Density of states near the Fermi level and work function in a set of films with (10-10) faces that contain copper

The table below lists the density of states near the Fermi level and work function of 9 films with (10-10) faces that contain copper, as calculated with PBE in VASP. All calculations start from geometries that had been relaxed with PBEsol.

```
crystal             crystal structure    film  DOS within 0.2 eV of the Fermi level (states/eV per atom)  work function (eV)
Al3Cu(10-10)                    P-3m1   7.2 Å                                                      0.319                3.89
LiCdCu2(10-10)               P6_3/mmc  11.0 Å                                                      0.328                4.07
Al2Cu(10-10)                CdI2 type  12.3 Å                                                      0.348                4.08
CoCuSn2(10-10)                  P-3m1  13.8 Å                                                      0.688                4.20
CoCu3Sn4(10-10)                 P-3m1  10.4 Å                                                      0.567                4.21
AlCu(10-10)                      R-3m   6.4 Å                                                      0.318                4.29
Ni6Cu2AuSn3(10-10)              P-3m1   7.3 Å                                                      0.703                4.60
NbCu(10-10)                 NiAs type  13.8 Å                                                      0.701                4.64
NiCu(10-10)                      R-3m   5.7 Å                                                      1.339                4.79
```

As a rule, those crystals whose density of states near the Fermi level is higher also have a work function that is larger. Not every pair follows the trend. Al2Cu(10-10), whose density of states near the Fermi level is higher than that of AlCu(10-10) (0.348 states/eV per atom versus 0.318 states/eV per atom), has a work function of 4.08 eV, which is smaller than the 4.29 eV found for AlCu(10-10). Splitting the table into the 3 crystals that contain aluminium and the remainder gives mean densities of states near the Fermi level of 0.328 states/eV per atom and 0.721 states/eV per atom, respectively. The density of states near the Fermi level is highest for NiCu(10-10), with 1.339 states/eV per atom, and lowest for AlCu(10-10), with 0.318 states/eV per atom.